## Work function and density of states near the Fermi level: results for films with (111) faces

For 21 films with (111) faces, work function and density of states near the Fermi level were calculated with r2SCAN using VASP. The results are listed below. Structural relaxation was done separately, with PBEsol, before these runs.

| crystal | crystal structure | film | work function (eV) | DOS within 0.2 eV of the Fermi level (states/eV per atom) |
|---|---|---|---|---|
| MgScPt2(111) | – | 8 Å, Pt at the surface | 3.6 | 0.77 |
| Nb(111) | – | 8 Å, Nb at the surface | 3.7 | 1.26 |
| Mg3Sc(111) | Cu3Au type | 10.3 Å | 3.7 | 0.88 |
| Ta(111) | – | 13 Å, Ta at the surface | 3.7 | 1.25 |
| V2Cr7(111) | – | 7 Å, V at the surface | 3.8 | 0.99 |
| Nb5Cd9Pb6(111) | – | 12 Å, Pb at the surface | 3.9 | 0.55 |
| NbCd3(111) | – | 12 Å, Cd at the surface | 4.1 | 0.98 |
| Cr(111) | – | 11 Å, Cr at the surface | 4.2 | 0.93 |
| In2Au(111) | antifluorite | 11.3 Å | 4.2 | 0.46 |
| Ga2Au(111) | antifluorite | 7.0 Å | 4.3 | 0.38 |
| ScAl3(111) | Cu3Au type | 11.8 Å | 4.4 | 0.43 |
| Ru3Sb(111) | Cu3Au type | 4.5 Å | 4.4 | 1.50 |
| IrSn2(111) | fluorite | 3.7 Å | 4.4 | 0.37 |
| HfAl3(111) | Cu3Au type | 21.1 Å | 4.4 | 0.37 |
| Ta6Au(111) | – | 13 Å, Au at the surface | 4.6 | 1.17 |
| Ta3Cu(111) | Cu3Au type | 4.6 Å | 4.6 | 1.30 |
| NiSi2(111) | fluorite | 12.4 Å | 4.6 | 0.28 |
| Ni(111) | fcc | 12.0 Å | 4.9 | 1.16 |
| Au(111) | – | 13 Å, Au at the surface | 4.9 | 0.25 |
| HfVIr6(111) | – | 9 Å, V at the surface | 5.1 | 1.07 |
| Pd(111) | fcc | 4.5 Å | 5.2 | 2.18 |

Values of density of states near the Fermi level range from 0.25 states/eV per atom for Au(111) to 2.18 states/eV per atom for Pd(111). Density of states near the Fermi level does not follow work function in any clear way across this table.